# Computed mean nearest-neighbour distance and Fermi velocity for crystals that contain silver

Using VASP 6.6.1 at the vdW-DF-cx level, we calculated the mean nearest-neighbour distance and Fermi velocity of 8 crystals that contain silver. The table summarizes the results.

| crystal | structure | mean nearest-neighbour distance (Å) | mean Fermi velocity (×10⁵ m/s) |
|---|---|---|---|
| Zn2AgAu | Heusler | 2.71 | 14.271 |
| CuAg | R-3m | 2.69 | 12.259 |
| Cu2AgSn | P-6m2 | 2.53 | 8.918 |
| AgAu2Sn | P-6m2 | 2.78 | 8.173 |
| AgPd2Sn | P-6m2 | 2.69 | 6.653 |
| AgPd | R-3m | 2.80 | 6.625 |
| CrAgTe2 | P-3m1 | 2.81 | 4.107 |
| TiAg | CsCl type | 2.80 | 2.872 |

CrAgTe2 has the largest mean nearest-neighbour distance in the table at 2.81 Å, while Cu2AgSn has the smallest at 2.53 Å. A higher Fermi velocity mostly goes with a smaller mean nearest-neighbour distance. The trend does not hold for Zn2AgAu and Cu2AgSn. Although the Fermi velocity of Zn2AgAu is higher (14.271 ×10⁵ m/s versus 8.918 ×10⁵ m/s), its mean nearest-neighbour distance, 2.71 Å, is larger than that of Cu2AgSn, 2.53 Å.